This table holds formation energy and density of 8 crystals of four elements. None of it is measured. I calculated everything with HSE06 in the unnamed plane-wave code.

| crystal | formation energy (eV/atom) | density (g/cm³) |
|---|---|---|
| InCuSeS (P1) | -0.5783 | 5.18 |
| Li2InBS4 (I-4) | -0.9591 | 2.97 |
| HfTiZn2O6 (R3) | -2.6063 | 6.93 |
| NiCu2Pd3Sn2 (Pmmm) | -0.3799 | 10.35 |
| LuScNb2O8 (I-4m2) | -3.0948 | 5.47 |
| SiGe4Sn3C8 (Fmm2) | 0.4889 | 6.13 |
| SrReTeO6 (P312) | -1.6334 | 6.23 |
| Al3GaP2N2 (I4/mmm) | -0.0544 | 3.97 |

Sorting by formation energy gives no clear order in the density. The density is highest for NiCu2Pd3Sn2, with 10.35 g/cm³, and lowest for Li2InBS4, with 2.97 g/cm³.